Below are the electron affinity, maximum atomic spin moment and ionisation energy of 11 films that contain oxygen. The calculations used PBEsol as implemented in VASP.

| crystal | crystal structure | film | electron affinity (eV) | max. spin moment of an atom (μB) | ionisation energy (eV) |
|---|---|---|---|---|---|
| TiNbO4(010) | Pnc2 | 9.3 Å | 4.63 | 0.00 | 4.65 |
| NiP2O6(11-20) | P-31m | 6.7 Å | 6.05 | 1.59 | 6.96 |
| GdGa2InO6(100) | – | 13 Å, Gd at the surface | 4.26 | 6.77 | 5.93 |
| YCrO3(100) | Pnma | 5.5 Å | 3.39 | 2.68 | 3.82 |
| Gd2O3(0001) | R-3c | 10.1 Å | 1.16 | 6.78 | 2.85 |
| NiWO4(010) | P2/c | 5.6 Å | 6.57 | 1.54 | 7.22 |
| Gd2SeO2(101) | I4/mmm | 10.9 Å | 1.70 | 6.78 | 3.22 |
| V2CuO6(100) | P-1 | 6.9 Å | 6.31 | 0.53 | 6.74 |
| MnSeO3(100) | Pnma | 12.0 Å | 4.51 | 4.47 | 5.20 |
| MgZn2CuO4(110) | – | 8 Å, Mg at the surface | 4.01 | 0.54 | 4.52 |
| NbVO4(110) | I4_1md | 4.7 Å | 5.04 | 1.68 | 5.09 |

For the 3 entries that contain gadolinium, the mean maximum atomic spin moment comes to 6.78 μB. The other entries average 1.63 μB. The electron affinity and the maximum atomic spin moment tend to move in opposite directions: a larger electron affinity usually comes with a smaller maximum atomic spin moment. The tendency does not hold for NiWO4(010) and TiNbO4(010). Although NiWO4(010) has a larger electron affinity (6.57 eV against 4.63 eV), its maximum atomic spin moment of 1.54 μB is larger than the 0.00 μB of TiNbO4(010).